### Computed elastic constant C12 and transverse speed of sound of crystals that contain nickel

Here you will find calculated values of the elastic constant C12 and transverse speed of sound for 18 crystals that contain nickel. The calculations were done with EAM in LAMMPS. The column with the mean atomic mass is derived from the formula of each crystal rather than calculated.

```
crystal     structure  C12 (GPa)  transverse speed of sound (km/s)  mean atomic mass (u)
AlNi             R-3m      107.6                             3.238                  42.8
Fe6CoNi        P4/mmm       63.7                             2.926                  56.6
Fe8Ni3Cu        P-3m1      100.1                             2.167                  57.2
Fe2Co2Ni          R3m      108.5                             2.368                  57.6
FeCoNi2         P-3m1      144.9                             2.717                  58.0
FeCo2Ni         P-6m2      157.6                             2.559                  58.1
CoNi2Cu          P3m1      127.6                             2.775                  60.0
Al2Ni5Pt         R-3m      110.5                             2.045                  67.8
CoNi2Pd         P-6m2      135.7                             2.357                  70.7
NiCu2Ag           R3m       92.8                             1.758                  73.4
NiCu6Pt         P-6m2      124.3                             2.244                  79.4
Fe2NiPt        I4/mmm      164.1                             1.873                  91.4
FeNi5Pt2       P4/mmm      113.5                             2.189                  92.4
Co5Ni2Pt3        P3m1      164.8                             2.093                  99.7
Ni2PdPt           R3m      153.8                             2.084                 104.7
FeNi2Pt2         R-3m      138.9                             1.916                 112.7
CoNiPt2          P3m1      196.8                             1.943                 126.9
NiPt3      Cu3Au type      231.6                             1.963                 161.0
```

- Crystals with a higher elastic constant C12 mostly have a higher mean atomic mass as well, though not in every case.
- Not every pair follows the trend. FeCo2Ni, whose elastic constant C12 is higher than that of FeNi5Pt2 (157.6 GPa versus 113.5 GPa), has a mean atomic mass of 58.1 u, which is lower than the 92.4 u found for FeNi5Pt2.
- Another case is FeCoNi2, whose elastic constant C12 of 144.9 GPa is higher than the 92.8 GPa of NiCu2Ag, while its mean atomic mass, 58.0 u, is lower than the 73.4 u of NiCu2Ag.
- The elastic constant C12 ranges from 63.7 GPa for Fe6CoNi to 231.6 GPa for NiPt3.